## Minimum direct gaps of crystals that contain cadmium

For 6 crystals that contain cadmium the table gives minimum direct gaps. The numbers were calculated with PBE+D3(BJ), run in GPAW. Structure relaxation was done first, with PBEsol, and the values here build on those structures. The formula alone gives the mean atomic mass. It does not depend on the calculations.

```
crystal,mean atomic mass (u),minimum direct gap (eV)
Ga2CdO4 (spinel),45.1,1.837
MgAlGa3CdS8 (R3m),45.0,1.677
Zn2CdSe2S (P3m1),72.2,1.231
ZnCd2SeS2 (Imm2),72.2,1.148
Zn3CdTe4 (Cm),102.4,1.098
Zn3CdHg2Se6 (Cm),98.6,0.261
```

As the minimum direct gap goes up, the mean atomic mass mostly goes down. Take Ga2CdO4 and MgAlGa3CdS8: the minimum direct gap is larger for Ga2CdO4 (1.837 eV against 1.677 eV), but the mean atomic mass is higher (45.1 u against 45.0 u).